On the change in volume per atom and distance to the site's neighbours of point defects in crystals that contain hafnium

The table lists the change in volume per atom and distance to the site's neighbours of 6 point defects in crystals that contain hafnium, calculated with rVV10 in the unnamed plane-wave code.

```
crystal     crystal structure                      defect  change in volume (%)  mean distance to neighbours (Å)
Hf3Te2                 I4/mmm   I-doped, cell of 25 atoms                  0.34                            3.058
HfPtSn2S8                P3m1  Br-doped, cell of 36 atoms                  1.46                            2.915
ZrHfTiS6                 P3m1  Sb-doped, cell of 36 atoms                  1.40                            2.880
Hf2SnSe3S3               P3m1  Pb-doped, cell of 36 atoms                  0.88                            2.730
ZrHf3S8                  C2/m                    6.25% As                 -0.03                            2.713
HfSe2               CdI2 type                      25% Ru                 -5.76                            2.605
```

Where the distance to the site's neighbours was larger, the change in volume per atom was usually larger too. One exception was I-doped Hf3Te2: its distance to the site's neighbours was larger than that of Sb-doped ZrHfTiS6 (3.058 Å against 2.880 Å), yet its change in volume per atom was smaller (0.34 % against 1.40 %).